For 10 films with (100) faces, the density of states near the Fermi level and work function given below were computed with SIESTA 5.4.2 at the vdW-DF level. The geometries used here were obtained from an earlier relaxation with PBE.

| crystal | crystal structure | film | DOS within 0.2 eV of the Fermi level (states/eV per atom) | work function (eV) |
|---|---|---|---|---|
| Al5As2N3(100) | I-4m2 | 5.3 Å | 0.10 | 4.1 |
| TaWN2(100) | Imm2 | 8.8 Å | 0.36 | 4.3 |
| ZrHfSi2(100) | P2_1/m | 10.6 Å | 0.51 | 3.4 |
| VAl3(100) | I4/mmm | 9.4 Å | 0.63 | 4.2 |
| TiPdSi2(100) | Pmn2_1 | 5.9 Å | 0.68 | 4.5 |
| TaVP2(100) | Imm2 | 9.7 Å | 0.69 | 4.6 |
| Ti2Al3Co5Cu5(100) | – | 7 Å, Ti at the surface | 0.79 | 3.6 |
| Al3Co5Cu5Sn2(100) | – | 7 Å, Sn at the surface | 0.87 | 4.2 |
| Al3In2Co5Cu5(100) | – | 7 Å, In at the surface | 0.89 | 4.1 |
| TaW(100) | Cmmm | 6.5 Å | 1.58 | 3.5 |

The highest density of states near the Fermi level in the table, 1.58 states/eV per atom, belongs to TaW(100), and the lowest, 0.10 states/eV per atom, to Al5As2N3(100). A comparison of the density of states near the Fermi level with the work function yields no discernible pattern across this set.